# The minimum direct gap and volume per atom of crystals of space group Imm2

The following table lists 7 crystals of space group Imm2 together with their minimum direct gap and volume per atom, values that were obtained from PBE+D3(BJ) calculations carried out in CP2K. The column of mean atomic masses stands apart from the rest, as these values follow from the formula rather than from the calculations.

\begin{tabular}{lrrr}
\hline
crystal & minimum direct gap (eV) & volume per atom (Å³) & mean atomic mass (u) \\
\hline
Ge2N2O & 3.08 & 13.80 & 37.9 \\
AlB3N4 & 2.83 & 10.20 & 14.4 \\
NaNO2 & 2.62 & 13.37 & 17.2 \\
Zn5Te2Se3 & 0.81 & 25.06 & 81.9 \\
Na2In2SeO3 & 0.50 & 16.54 & 50.3 \\
Al2Ga2InSb5 & 0.31 & 30.35 & 91.7 \\
In5AsP4 & 0.30 & 26.39 & 77.3 \\
\hline
\end{tabular}

In most cases, a crystal whose mean atomic mass is higher than that of another also has the larger volume per atom of the two, though some pairs depart from this pattern. An exception can be seen in Zn5Te2Se3 compared with In5AsP4, since Zn5Te2Se3 has a higher mean atomic mass (81.9 u as opposed to 77.3 u) but a smaller volume per atom (25.06 Å³ as opposed to 26.39 Å³). The largest volume per atom in the table is found for Al2Ga2InSb5, namely 30.35 Å³, and the smallest for AlB3N4, namely 10.20 Å³.